## Density and volume per atom of crystals that contain palladium

For 19 crystals that contain palladium, the table gives the density and volume per atom as obtained from rev-vdW-DF2 calculations carried out with VASP 6.6.1. No calculation enters the mean atomic mass. It follows from the formula of each crystal.

```
crystal	mean atomic mass (u)	density (g/cm³)	volume per atom (Å³)
PdGeTe3 (C2/m)	112	6.235	29.9
HfPdTe4 (P-3m1)	133	7.967	27.6
PdTe2 (P6_3/mmc)	121	7.787	25.7
PdBrCl (P2/c)	74	4.869	25.2
PdBrCl (Cc)	74	4.884	25.1
PdBi2S6 (C2/m)	80	5.627	23.5
TiPd4Te6Se4 (P3m1)	104	7.382	23.3
ZrPd4Te5Se5 (P3m1)	103	7.385	23.2
Ta2PdSe6 (C2/m)	105	7.837	22.2
Hf2Pd (antifluorite)	154	11.774	21.8
PdSb2S6 (C2/m)	60	4.635	21.6
PdPtTe2S2 (Pm)	103	8.297	20.7
Pd2Se3S (Pc)	80	6.467	20.6
PdCl2 (R-3m)	59	4.778	20.5
LaAl3Pd (I4mm)	65	5.321	20.4
ZrPdS4 (P2/m)	54	4.489	20.1
PdSe2 (CdI2 type)	88	7.359	19.9
PdAs2S6 (C2/m)	50	4.182	19.8
LaPd3 (Cu3Au type)	115	10.305	18.5
```

Crystals with a higher mean atomic mass tend to have a higher density as well, although the trend is not without exceptions. PdGeTe3 and ZrPd4Te5Se5 go against this trend. PdGeTe3 has the higher mean atomic mass of the two (112 u against 103 u), yet its density, 6.235 g/cm³, is lower than that of ZrPd4Te5Se5, 7.385 g/cm³. Why is PdGeTe3 less dense than ZrPd4Te5Se5 when its atoms are heavier? The volume per atom of PdGeTe3 is 29.9 Å³, against 23.2 Å³ for ZrPd4Te5Se5. Because density equals the mean atomic mass divided by the volume per atom, the extra room taken by each atom of PdGeTe3 accounts for its lower density. Another case of this kind is PdTe2 compared with PdPtTe2S2. Although the mean atomic mass of PdTe2 (121 u) is higher than that of PdPtTe2S2 (103 u), the density of PdTe2 (7.787 g/cm³) is lower than that of PdPtTe2S2 (8.297 g/cm³). The volume per atom of PdTe2 is 25.7 Å³, while that of PdPtTe2S2 is 20.7 Å³. This difference is why PdTe2 ends up less dense than PdPtTe2S2, despite its heavier atoms, since density is the mean atomic mass divided by the volume per atom. Only one element differs between the members of the series PdAs2S6 4.182 g/cm³, PdSb2S6 4.635 g/cm³, PdBi2S6 5.627 g/cm³, moving down a group, and the density increases throughout. Of the crystals listed, Hf2Pd has the highest density, 11.774 g/cm³, and PdAs2S6 the lowest, 4.182 g/cm³. The mean density is 4.844 g/cm³ for the 3 crystals that contain chlorine and 7.066 g/cm³ for all other crystals in the table.